Calculations with r2SCAN, performed in the unnamed code, provide the minimum optical phonon frequency, elastic constant C33 and shear modulus of the 8 crystals of space group P-3m1 shown below.

| crystal | min. optical phonon at Γ (cm⁻¹) | C33 (GPa) | shear modulus (GPa) |
|---|---|---|---|
| KTiS2 | 111.7 | 139 | 37 |
| Ru2W | -86.7 | 535 | 99 |
| YGa2N3 | -135.8 | 421 | 85 |
| ZrHf2C2N | 98.6 | 497 | 192 |
| BaCd2Sb2 | 41.6 | 66 | 20 |
| ScInN2 | 117.5 | 244 | 65 |
| ZrNbC2 | -33.6 | 512 | 199 |
| Zr2PC | 168.6 | 305 | 74 |

Crystals with a higher elastic constant C33 generally have a higher shear modulus as well. Against this tendency, the shear modulus of Ru2W is lower than that of ZrHf2C2N, 99 GPa as opposed to 192 GPa, even though Ru2W has the higher elastic constant C33 of the two (535 GPa as opposed to 497 GPa). Of the crystals listed, ZrNbC2 has the highest shear modulus, at 199 GPa, and BaCd2Sb2 has the lowest, at 20 GPa. In the table of phonon frequencies, a negative value denotes an imaginary frequency, which indicates that the structure is not stable in this form.